The following table summarises the defect formation energy, maximum shift of a host atom and outward shift of the neighbours obtained so far for 7 point defects in crystals that contain selenium. Every value comes from a calculation with PBEsol, run in the unnamed code.

| crystal | crystal structure | defect | defect formation energy (eV) | max. shift of a host atom (Å) | mean outward shift of neighbours (Å) |
|---|---|---|---|---|---|
| Cr3Se4 | P-1 | Se-on-Cr antisite (site 2 of 2), cell of 28 atoms | 3.0 | 0.6 | 0.2 |
| SnPb4TeSe4 | Cm | Pb vacancy (site 4 of 4), cell of 29 atoms | 1.7 | 0.2 | 0.1 |
| Pb2TeSe | C2/m | Se vacancy (site 1 of 2), cell of 35 atoms | 2.2 | 0.2 | 0.0 |
| CdSn3Se4 | R-3m | Se-on-Sn antisite (site 2 of 2), cell of 32 atoms | 1.7 | 0.3 | 0.0 |
| Lu4Se3S | Pm-3m | Lu vacancy (next to 2 S and 4 Se), cell of 31 atoms | 0.1 | 0.1 | 0.0 |
| MgZnSe2 | Cm | Se vacancy (next to 4 Zn), +0.8% biaxial strain in the (10-10) plane, cell of 31 atoms | 3.5 | 0.8 | −0.1 |
| ZnBeTeSe | Pmm2 | Te vacancy, cell of 31 atoms | 2.7 | 0.8 | −0.1 |

There is a general tendency for the defect formation energy to be higher where the maximum shift of a host atom is larger, even if not every crystal follows it. Against this trend, the Se-on-Sn antisite in CdSn3Se4 combines a larger maximum shift of a host atom than the Se vacancy in Pb2TeSe (0.3 Å versus 0.2 Å) with a defect formation energy that is lower (1.7 eV versus 2.2 eV). Among these crystals, the Se vacancy in MgZnSe2 has the highest defect formation energy, at 3.5 eV, while the Lu vacancy in Lu4Se3S has the lowest, at 0.1 eV.

The defects are taken to be neutral, and the energies quoted assume that atoms are exchanged with the pure elements.